# Calculated maximum atomic spin moment and density of states near the Fermi level of films with (110) faces that contain nickel

The table that follows reports the maximum atomic spin moment and density of states near the Fermi level of 10 films with (110) faces that contain nickel, each calculated with PBE in the unnamed code.

| crystal | crystal structure | film | max. spin moment of an atom (μB) | DOS within 0.2 eV of the Fermi level (states/eV per atom) |
|---|---|---|---|---|
| Al3CoNiPt(110) | C2/m | 4.9 Å | 0.000 | 0.53 |
| NiMoSi(110) | half-Heusler | 9.9 Å | 0.727 | 1.08 |
| NiPt(110) | P4/mmm | 9.6 Å | 0.824 | 1.59 |
| FeCoNi2Si4(110) | – | 9 Å, Fe at the surface | 1.360 | 0.72 |
| V2Ni5Mo3Si5(110) | – | 10 Å, V at the surface | 1.645 | 1.30 |
| Co2Ni(110) | – | 8 Å, Ni at the surface | 1.745 | 1.25 |
| Fe3CoNi2(110) | Pmmm | 8.2 Å | 2.833 | 1.02 |
| Fe4Ni(110) | I4/m | 13.5 Å | 2.932 | 1.05 |
| FeNi(110) | P4/mmm | 7.0 Å | 2.943 | 1.11 |
| Mn4Al6Co5Ni5(110) | – | 10 Å, Mn at the surface | 3.359 | 0.64 |

Sorting the crystals by maximum atomic spin moment brings no visible order to their density of states near the Fermi level. The values of the maximum atomic spin moment span from 0.000 μB, found for Al3CoNiPt(110), to 3.359 μB, found for Mn4Al6Co5Ni5(110). Averaged over the 4 crystals that contain iron, the maximum atomic spin moment is 2.517 μB, compared with 1.383 μB for the remaining ones.